### Work function and density of states near the Fermi level calculated for films with (100) faces

The table below lists the work function and density of states near the Fermi level of 10 films with (100) faces, all calculated with WC in GPAW 26.7.0. Structural relaxation had been carried out earlier with r2SCAN, and the relaxed structures were used as given.

```
crystal,crystal structure,film,work function (eV),DOS within 0.2 eV of the Fermi level (states/eV per atom)
W2MoSi6(100),C2/m,3.9 Å,4.757,0.84
WMoSi4(100),Cmmm,9.0 Å,4.373,0.47
IrW(100),Pmma,4.4 Å,5.033,0.88
BaMgSi(100),P4/nmm,6.9 Å,3.130,0.43
Si2GeSnC2(100),I-4m2,6.9 Å,4.530,0.25
Zr2TaGe2(100),P4/mbm,3.5 Å,3.972,1.49
NiPtGe2(100),Pmn2_1,3.6 Å,4.908,0.50
NiRuMo(100),C2/m,9.3 Å,4.521,1.04
NiAg2Sn(100),P4/nmm,8.4 Å,4.475,0.45
Ti2SiGe(100),C2/m,8.7 Å,3.735,0.70
```

In this table, the work function and the density of states near the Fermi level showed no clear relation. Of the crystals in the table, IrW(100) had the largest work function, at 5.033 eV, and BaMgSi(100) the smallest work function, at 3.130 eV.

A mean work function of 4.721 eV was found for the 3 crystals that contain tungsten, and one of 4.182 eV for all others. Although their work function was almost equal, at 4.521 eV for NiRuMo(100) and 4.475 eV for NiAg2Sn(100), the density of states near the Fermi level differed clearly, with 1.04 states/eV per atom for NiRuMo(100) and 0.45 states/eV per atom for NiAg2Sn(100).